# Worked example: mean nearest-neighbour distance, density and formation energy of crystals of two elements

Using the unnamed code with PBEsol, mean nearest-neighbour distance, density and formation energy were computed for 11 crystals of two elements, and these values make up the table below.

| crystal | mean nearest-neighbour distance (Å) | density (g/cm³) | formation energy (eV/atom) |
|---|---|---|---|
| La3Sc (Imm2) | 3.47 | 6.058 | 0.07 |
| InSb (R-3m) | 3.02 | 7.145 | 0.01 |
| Tl2Au (I4/mcm) | 2.98 | 13.813 | -0.02 |
| ZrIn (P4/nmm) | 2.98 | 7.640 | -0.15 |
| Ta8Cr (I4/mmm) | 2.76 | 16.299 | 0.03 |
| Pd4Mo (R-3m) | 2.72 | 11.835 | -0.05 |
| Th2Zn17 (R-3m) | 2.61 | 8.806 | -0.23 |
| Ga2Ru (P4/mmm) | 2.53 | 8.039 | -0.31 |
| NiSi (P6_3/mmc) | 2.23 | 4.821 | -0.04 |
| HfC (R3m) | 2.15 | 10.252 | -0.34 |
| Ni3O4 (Fd-3m) | 1.89 | 6.208 | -0.86 |

The mean nearest-neighbour distance ranges from 1.89 Å for Ni3O4 up to 3.47 Å for La3Sc. Formation energy and mean nearest-neighbour distance tend to move together here, a higher formation energy mostly coming with a larger mean nearest-neighbour distance. Against the tendency, NiSi combines a higher formation energy than ZrIn (-0.04 eV/atom against -0.15 eV/atom) with a mean nearest-neighbour distance that is smaller (2.23 Å against 2.98 Å).